We worked through 11 crystals of space group P2/m that contain copper in SevenNet 0.13.0, computing the Poisson's ratio, mean nearest-neighbour distance and longitudinal speed of sound of each with SevenNet-l3i5, and the results went into the table below. We should keep in mind that calculations of this kind do not settle whether all of these crystals can be made. Some are known only on paper.

```
crystal     Poisson's ratio  mean nearest-neighbour distance (Å)  longitudinal speed of sound (km/s)
CuAgAu2Sn4             0.39                               2.7872                                 3.1
CoCuAu2Sn4             0.39                               2.6561                                 3.3
Co3Cu5                 0.37                               2.4824                                 5.6
Co2CuPt                0.36                               2.5626                                 4.9
Co4NiCu2Pt             0.34                               2.5057                                 5.3
AlInCu2O4              0.34                               1.9060                                 6.2
Co3Ni2Cu3              0.33                               2.4757                                 5.7
Co2NiCu                0.33                               2.4780                                 5.8
AlGaCu2O4              0.33                               1.8958                                 6.6
Co3Ni4Cu               0.31                               2.4616                                 6.0
Mg4GaCuO6              0.27                               2.0263                                 7.2
```

We saw mean nearest-neighbour distance run against longitudinal speed of sound in the main, so that a higher longitudinal speed of sound usually went with a smaller mean nearest-neighbour distance. Take Co2NiCu and Co3Ni2Cu3. Co2NiCu had a higher longitudinal speed of sound (5.8 km/s vs. 5.7 km/s) but a larger mean nearest-neighbour distance (2.4780 Å vs. 2.4757 Å), which went against the trend. CuAgAu2Sn4 stood out with the largest mean nearest-neighbour distance of the set, 2.7872 Å, and AlGaCu2O4 with the smallest mean nearest-neighbour distance, 1.8958 Å.